# The minimum direct gap and mean nearest-neighbour distance of films with (0001) faces that contain oxygen

We calculated the minimum direct gap and mean nearest-neighbour distance for 16 films with (0001) faces that contain oxygen with PBE in Quantum ESPRESSO 7.5. The results are given in the table.

| crystal | crystal structure | film | minimum direct gap (eV) | mean nearest-neighbour distance (Å) |
|---|---|---|---|---|
| Sc2O3(0001) | R-3c | 7.2 Å | 4.9 | 2.036 |
| LiTaO3(0001) | R-3 | 4.8 Å | 4.5 | 1.941 |
| Mg2TiGeO6(0001) | – | 9 Å, Ge at the surface | 3.5 | 1.844 |
| SiO2(0001) | P3_121 | 5.5 Å | 3.5 | 1.579 |
| MgSnO3(0001) | R-3 | 14.3 Å | 2.9 | 2.029 |
| GeO2(0001) | P3_221 | 7.7 Å | 2.7 | 1.771 |
| MgZnSn2O6(0001) | – | 10 Å, Zn at the surface | 2.5 | 2.006 |
| Y2O3(0001) | R-3c | 10.0 Å | 2.4 | 2.175 |
| Si2SeO3(0001) | – | 7 Å, Se at the surface | 2.3 | 1.701 |
| MgTiO3(0001) | – | 9 Å, Ti at the surface | 2.3 | 1.863 |
| Mg3Zn2O5(0001) | – | 11 Å, Zn at the surface | 2.1 | 2.034 |
| ScInO3(0001) | R-3 | 4.8 Å | 2.1 | 2.030 |
| Mg2TiSnO6(0001) | – | 9 Å, Sn at the surface | 2.1 | 1.910 |
| YIn3O6(0001) | – | 10 Å, Y at the surface | 2.0 | 2.120 |
| Ga3InO6(0001) | – | 9 Å, In at the surface | 1.8 | 1.934 |
| InCu3O2(0001) | R-3m | 9.8 Å | 0.1 | 1.946 |

The largest mean nearest-neighbour distance in the table belonged to Y2O3(0001), at 2.175 Å, while SiO2(0001) had the smallest mean nearest-neighbour distance, at 1.579 Å. We found no clear connection between minimum direct gap and mean nearest-neighbour distance among these crystals.